## Computed maximum zone-centre phonon frequency without LO shift, minimum optical phonon frequency and mean nearest-neighbour distance for crystals that contain hafnium

The table lists the maximum zone-centre phonon frequency without LO shift, minimum optical phonon frequency and mean nearest-neighbour distance of 10 crystals that contain hafnium, calculated with PBEsol in Quantum ESPRESSO. The mean atomic mass came from the formula, not from the calculations.

```
crystal	max. phonon at Γ, no LO shift (cm⁻¹)	mean atomic mass (u)	min. optical phonon at Γ (cm⁻¹)	mean nearest-neighbour distance (Å)
CsKHfF6 (P3m1)	578.19	51.6	-39.57	2.19
SrHfO3 (I4/mcm)	832.90	62.8	-80.21	2.17
ZrHfN2 (P4/mmm)	522.56	74.4	177.70	2.26
MgHf3N4 (Pm-3m)	548.73	77.0	141.35	2.23
Hf2NbC2N (I4mm)	624.82	81.3	134.52	2.25
HfSiSe (P4/nmm)	330.51	95.2	95.67	2.67
Hf2TeN2 (Immm)	658.09	102.5	23.47	2.29
HfMo2 (cubic Laves)	344.52	123.5	141.08	2.80
Hf2Ni (antifluorite)	184.47	138.6	151.07	2.65
HfInAu (half-Heusler)	162.59	163.4	138.02	2.77
```

Of all entries, the mean nearest-neighbour distance was largest for HfMo2 (2.80 Å) and smallest for SrHfO3 (2.17 Å). On the whole, the mean nearest-neighbour distance rose with the mean atomic mass, though not in every case. A counterexample was SrHfO3 compared with CsKHfF6. Its mean atomic mass of 62.8 u exceeded the 51.6 u of CsKHfF6, but its mean nearest-neighbour distance of 2.17 Å was smaller than the 2.19 Å of CsKHfF6. Imaginary phonon frequencies were written as negative values in the table. Such a value indicated that the structure, in this form, was not stable.